**Calculated elastic constant C11, formation energy and volume per atom for crystals that contain aluminium**

Table of elastic constant C11, formation energy and volume per atom for 13 crystals that contain aluminium. The calculations were done in the unnamed plane-wave code with PBE. Mean atomic mass is worked out from the formula, not computed in the runs.

| crystal | mean atomic mass (u) | C11 (GPa) | formation energy (eV/atom) | volume per atom (Å³) |
|---|---|---|---|---|
| AlGa3O6 (R3) | 33 | 374.14 | -2.085 | 9.72 |
| SrHfAl2O6 (P4/mmm) | 42 | 341.75 | -2.873 | 10.25 |
| YAl2N3 (P-3m1) | 31 | 371.66 | -1.116 | 10.53 |
| MnAlCoSi (F-43m) | 42 | 343.34 | -0.434 | 11.20 |
| ScAlAg2O4 (P-3m1) | 44 | 213.15 | -2.052 | 12.74 |
| Al2NiRu (P4/mmm) | 53 | 282.22 | -0.691 | 12.90 |
| AlGaIn2N4 (P3m1) | 48 | 241.04 | -0.294 | 13.57 |
| TiAl2Ni (Heusler) | 40 | 120.27 | -0.318 | 14.20 |
| AlRh (P3m1) | 65 | 239.79 | -0.385 | 14.51 |
| AlGaIn2S6 (R3) | 52 | 131.73 | -0.644 | 20.43 |
| Al5GaP6 (P31m) | 33 | 149.38 | -0.598 | 20.89 |
| Al2Ga3As4P (R3m) | 59 | 129.29 | -0.419 | 23.05 |
| AlGa4As5 (I-4m2) | 68 | 123.19 | -0.377 | 23.67 |

AlGa3O6 comes out with the highest elastic constant C11, 374.14 GPa. The lowest elastic constant C11 belongs to TiAl2Ni, at 120.27 GPa. Roughly speaking, volume per atom runs against elastic constant C11: a higher elastic constant C11 mostly goes with a smaller volume per atom. Compare Al5GaP6 with TiAl2Ni: elastic constant C11 is 149.38 GPa and 120.27 GPa, volume per atom is 20.89 Å³ and 14.20 Å³. So Al5GaP6 has the higher elastic constant C11 but the larger volume per atom. Same story for AlGaIn2N4 versus ScAlAg2O4. The elastic constant C11 of AlGaIn2N4 is higher, 241.04 GPa compared with 213.15 GPa, but its volume per atom is larger, at 13.57 Å³ against 12.74 Å³ for ScAlAg2O4. If we group the 3 crystals that contain oxygen on their own, their elastic constant C11 averages 309.68 GPa. The others average 213.19 GPa.

Usually PBE overestimates volumes slightly compared with measurement, and densities are slightly low as a result. Calculations of this kind don't show whether all of these crystals can be made, and some exist only on paper.